**A computational survey of maximum zone-centre phonon frequency without LO shift and mean nearest-neighbour distance in crystals that contain tin**

For 10 crystals that contain tin, the maximum zone-centre phonon frequency without LO shift and mean nearest-neighbour distance given below were computed with VASP 6.6.1 at the PBEsol level.

| crystal | max. phonon at Γ, no LO shift (cm⁻¹) | mean nearest-neighbour distance (Å) |
|---|---|---|
| ScPdSn (half-Heusler) | 210.46 | 2.739 |
| Sc3SnN (Pm-3m) | 495.30 | 2.387 |
| GaSnPbH (P3m1) | 1269.33 | 2.169 |
| AgSn2 (fluorite) | 120.32 | 2.892 |
| K4SnS4 (P-43m) | 328.91 | 2.756 |
| Sc2GeSnO7 (Cm) | 930.32 | 1.879 |
| V2Sn (I4/mmm) | 275.88 | 2.619 |
| HfTiSn2O8 (C2/m) | 762.41 | 2.004 |
| MoSnPbO6 (P312) | 718.49 | 2.011 |
| SrAlSnH (P3m1) | 1263.81 | 2.189 |

Of all entries, AgSn2 shows the largest mean nearest-neighbour distance, 2.892 Å, whereas the mean nearest-neighbour distance of Sc2GeSnO7, 1.879 Å, is the smallest. With some exceptions, the crystals with a larger mean nearest-neighbour distance show a lower maximum zone-centre phonon frequency without LO shift. This tendency is not without exceptions. Although GaSnPbH has the larger mean nearest-neighbour distance (2.169 Å against 1.879 Å for Sc2GeSnO7), its maximum zone-centre phonon frequency without LO shift of 1269.33 cm⁻¹ is higher than that of Sc2GeSnO7, 930.32 cm⁻¹.